This table brings together the volume per atom and density of 9 crystals of two elements. The numbers come from calculations with MS2 in VASP 6.6.1.

| crystal | structure | volume per atom (Å³) | density (g/cm³) |
|---|---|---|---|
| ScCl3 | ReO3 type | 30.7 | 2.04 |
| CaCd2 | I4/mmm | 25.0 | 5.87 |
| LaN | rock salt | 18.3 | 6.92 |
| CdBi2 | I4_122 | 33.1 | 8.86 |
| FePb | P2_13 | 18.7 | 11.68 |
| In3Pt2 | P-3m1 | 19.8 | 12.35 |
| Ru11Mo | Pmm2 | 13.4 | 12.48 |
| RhRu | P4/mmm | 13.6 | 12.49 |
| PdPt | P4/mmm | 14.7 | 17.06 |

On the whole, the volume per atom and the density run against each other: where the volume per atom is larger, the density tends to be lower. An exception to this trend shows up with CdBi2 and CaCd2. Although CdBi2 has the larger volume per atom of the two (33.1 Å³ against 25.0 Å³), its density is higher, at 8.86 g/cm³ against 5.87 g/cm³. For CdBi2 the volume per atom is larger than for CaCd2, yet the density is higher. Heavier atoms explain this: 176.8 u on average for CdBi2 against 88.3 u for CaCd2. In3Pt2 does not follow the tendency either. Its volume per atom of 19.8 Å³ is larger than the 18.3 Å³ of LaN, while its density of 12.35 g/cm³ is higher than that of LaN, which is 6.92 g/cm³. In3Pt2 beats LaN in density because its atoms weigh more on average, 146.9 u compared with 76.5 u. That is enough to make up for its larger volume per atom. CdBi2 stands out with the largest volume per atom in the table (33.1 Å³), and Ru11Mo has the smallest volume per atom (13.4 Å³).